**A table of electron affinity and surface energy for films that contain boron**

I ran LDA calculations in VASP 6.6.1 for 18 films that contain boron, and the table below gives the electron affinity and surface energy that came out of them.

```
crystal           crystal structure    film  electron affinity (eV)  surface energy (J/m²)
BN(110)                 zinc blende  16.7 Å                   4.524                    3.5
BP(110)                 zinc blende   7.9 Å                   5.438                    2.4
B3PN2(100)                     Imm2   4.1 Å                   6.012                    1.9
NbBO4(110)                 I4_1/amd   4.4 Å                   5.629                    1.8
B3SbAs2(100)                   Imm2   6.9 Å                   5.008                    1.6
B3SbAsP(11-20)                 P3m1   3.4 Å                   4.384                    1.2
AlB3As2P2(11-20)                R3m   3.4 Å                   4.426                    1.0
GaBSbAs(11-20)                  R3m   7.6 Å                   4.570                    0.9
GaBP2(11-20)                    R3m   3.5 Å                   4.357                    0.7
AlBAs2(11-20)                   R3m  12.8 Å                   4.797                    0.7
Al3BAs4(11-20)                  R3m   3.8 Å                   4.116                    0.6
GaB2AsN2(010)                    Cm   7.5 Å                   4.298                    0.6
Al2InBSb4(11-20)                R3m   4.2 Å                   4.015                    0.5
B2PN(11-20)                     R3m   5.8 Å                   4.466                    0.3
InBAs2(11-20)                   R3m   3.8 Å                   4.380                    0.3
InBP2(11-20)                    R3m   5.4 Å                   4.304                    0.3
LiBSe2(11-20)                  P3m1   5.3 Å                   4.248                    0.1
B6AsP2N3(10-10)                P31m   8.7 Å                   4.205                    0.0
```

The electron affinity ranges from 4.015 eV for Al2InBSb4(11-20) up to 6.012 eV for B3PN2(100). The electron affinity follows the surface energy fairly well, in the sense that crystals whose surface energy is higher mostly have a larger electron affinity too. GaBP2(11-20) and B2PN(11-20) go against the trend. With a surface energy of 0.7 J/m², GaBP2(11-20) lies above B2PN(11-20) at 0.3 J/m², while its electron affinity is smaller, at 4.357 eV against 4.466 eV.